For 14 crystals that contain silicon, the net spin moment per atom, volume per atom and formation energy were calculated with PBE+U using VASP 6.6.1, and the table gives the results.

| crystal | structure | net moment per atom (μB) | volume per atom (Å³) | formation energy (eV/atom) |
|---|---|---|---|---|
| YCrSi2O7 | Cmme | 0.3 | 10.8 | -3.15 |
| CaCoSi2O6 | C2/c | 0.3 | 11.5 | -2.96 |
| LiFeSiO4 | Pnma | 0.0 | 10.2 | -2.55 |
| Fe2Si2O7 | C2/c | 0.0 | 11.8 | -2.51 |
| NaNiSi2O6 | C222 | 0.0 | 14.5 | -2.41 |
| K2Ni2Si2O7 | P-31m | 0.0 | 11.6 | -2.35 |
| LiNiSiO4 | Imma | 0.1 | 9.2 | -2.25 |
| ZnNiSiO4 | Pnma | 0.0 | 10.7 | -2.23 |
| Eu2Sc2Pt7Si2 | Pbam | 1.1 | 18.2 | -0.97 |
| Eu2Pt3Si5 | Ibam | 0.0 | 18.1 | -0.84 |
| Gd2OsSi3 | P6_3/mmc | 0.0 | 19.7 | -0.65 |
| GdRuSi3 | Pm-3m | 0.5 | 16.5 | -0.48 |
| Eu2Ag3Si5 | Ibam | 1.4 | 20.1 | -0.22 |
| GdCr4Si2 | P4_2/mnm | 1.0 | 14.5 | -0.17 |

Of all entries, Eu2Ag3Si5 reaches the largest volume per atom (20.1 Å³) and LiNiSiO4 the smallest (9.2 Å³). In most pairs, the crystal with the higher formation energy also has the larger volume per atom. The tendency fails for LiNiSiO4 and CaCoSi2O6. Although LiNiSiO4 has the higher formation energy, -2.25 eV/atom against -2.96 eV/atom, its volume per atom of 9.2 Å³ is smaller than the 11.5 Å³ of CaCoSi2O6. A mean volume per atom of 11.3 Å³ holds for the 8 crystals that contain oxygen. The remaining ones average 17.9 Å³. Calculations of this kind do not show whether all of these crystals can be made. Some exist only on paper.